Germanium-doped crystals: substitution energy and change in volume per atom

For 13 germanium-doped crystals, the table gives the substitution energy and change in volume per atom as calculated with r2SCAN in VASP 6.6.1.

<table>
<tr><th>crystal</th><th>crystal structure</th><th>defect</th><th>substitution energy (eV)</th><th>change in volume (%)</th></tr>
<tr><td>PdSbS</td><td>P2_13</td><td>Ge-doped, cell of 24 atoms</td><td>0.15</td><td>−1.7</td></tr>
<tr><td>Ga2SbAs</td><td>P3m1</td><td>Ge-doped, cell of 36 atoms</td><td>0.46</td><td>−1.8</td></tr>
<tr><td>Ga2Te5</td><td>I4/m</td><td>Ge-doped, cell of 28 atoms</td><td>1.42</td><td>−0.1</td></tr>
<tr><td>LaCu2Si2</td><td>I4/mmm</td><td>Ge-doped, cell of 25 atoms</td><td>0.01</td><td>0.6</td></tr>
<tr><td>HfPN3</td><td>Amm2</td><td>Ge-doped, cell of 30 atoms</td><td>2.13</td><td>2.3</td></tr>
<tr><td>Ag3AsS4</td><td>P-43m</td><td>Ge-doped, cell of 32 atoms</td><td>−0.96</td><td>−0.4</td></tr>
<tr><td>AlIn2SbAs2</td><td>P3m1</td><td>Ge-doped, cell of 24 atoms</td><td>1.48</td><td>0.8</td></tr>
<tr><td>CoSi</td><td>P2_13</td><td>Ge-doped, cell of 32 atoms</td><td>1.06</td><td>0.8</td></tr>
<tr><td>AlIn3P4</td><td>P-43m</td><td>Ge-doped, cell of 32 atoms</td><td>2.40</td><td>0.9</td></tr>
<tr><td>InSb</td><td>Cmcm</td><td>Ge-doped, cell of 24 atoms</td><td>0.73</td><td>−1.3</td></tr>
<tr><td>W2MoSi6</td><td>Fmmm</td><td>Ge-doped, cell of 27 atoms</td><td>0.72</td><td>0.7</td></tr>
<tr><td>ZnSiAs2</td><td>I-42d</td><td>Ge-doped, cell of 32 atoms</td><td>0.21</td><td>0.6</td></tr>
<tr><td>In3As2P</td><td>Pmm2</td><td>Ge-doped, cell of 24 atoms</td><td>1.45</td><td>1.0</td></tr>
</table>

- Ge-doped AlIn3P4 has the highest substitution energy in the table, 2.40 eV, and Ge-doped Ag3AsS4 the lowest, −0.96 eV.
- On the whole, the substitution energy is higher where the change in volume per atom is larger.
- The tendency does not hold for Ge-doped LaCu2Si2 and Ge-doped InSb: Ge-doped LaCu2Si2 has the larger change in volume per atom, 0.6 % against −1.3 %, but a lower substitution energy, 0.01 eV against 0.73 eV.
- Grouping the crystals helps here: the 3 that contain phosphorus have a mean substitution energy of 1.99 eV, the rest a mean of 0.53 eV.

Here the defects are treated as neutral, with their energies given for exchange of atoms with the pure elements.